None of the numbers below were measured. The maximum zone-centre phonon frequency without LO shift, Young's modulus, longitudinal speed of sound and Poisson's ratio of these 6 crystals of space group P2/m were calculated with PET-OMAD-S in UPET 0.3.1.

```
crystal    max. phonon at Γ, no LO shift (cm⁻¹)  Young's modulus (GPa)  longitudinal speed of sound (km/s)  Poisson's ratio
TaW6Mo                                      225                 282.90                               4.805           0.3285
AgMo3                                       243                 181.58                               5.410           0.3624
BaNaSi4                                     455                  80.71                               5.351           0.2244
Si5Pb                                       479                  91.28                               5.270           0.2859
NaScZn4N4                                   581                 196.42                               6.378           0.2405
Y6ScGaN8                                    592                 249.52                               7.119           0.2516
```

Of all the crystals here, Y6ScGaN8 has the highest maximum zone-centre phonon frequency without LO shift (592 cm⁻¹) and TaW6Mo the lowest (225 cm⁻¹). Here maximum zone-centre phonon frequency without LO shift and longitudinal speed of sound go hand in hand. Where the maximum zone-centre phonon frequency without LO shift is higher, the longitudinal speed of sound is usually higher too. Compare Si5Pb with AgMo3. Si5Pb has a higher maximum zone-centre phonon frequency without LO shift, 479 cm⁻¹ against 243 cm⁻¹, and still its longitudinal speed of sound, at 5.270 km/s, is lower than that of AgMo3, at 5.410 km/s.